**Table of lattice parameter a and density for crystals of space group Fd-3m that contain oxygen**

This page collects calculated lattice parameter a and density for 10 crystals of space group Fd-3m that contain oxygen. The calculations were carried out in MACE at the MACE-MPA-0 level. Unlike the other columns, the mean atomic mass follows directly from the formula.

| crystal | a (Å) | density (g/cm³) | mean atomic mass (u) |
|---|---|---|---|
| Pb2As2O7 | 10.4758 | 7.81 | 61.5 |
| Y2Hf2O7 | 10.5200 | 7.38 | 58.8 |
| In3O4 | 9.4143 | 6.50 | 58.4 |
| Ca2Ta2O7 | 10.5566 | 6.26 | 50.4 |
| Nd2Zr2O7 | 10.7929 | 6.16 | 53.0 |
| LiRhO2 | 8.5927 | 5.94 | 35.5 |
| LiTaO3 | 10.4318 | 5.52 | 47.2 |
| Sc2Sn2O7 | 10.2121 | 5.48 | 39.9 |
| CsS2O6 | 9.3813 | 4.71 | 32.6 |
| TiO2 | 8.4196 | 1.78 | 26.6 |

In general, the mean atomic mass is higher where the density is higher. Ca2Ta2O7 and Nd2Zr2O7 go against this. Although the density of Ca2Ta2O7 (6.26 g/cm³) is higher than that of Nd2Zr2O7 (6.16 g/cm³), a lower mean atomic mass is obtained for Ca2Ta2O7: 50.4 u against 53.0 u. The highest density in the table is found for Pb2As2O7 (7.81 g/cm³), the lowest for TiO2 (1.78 g/cm³).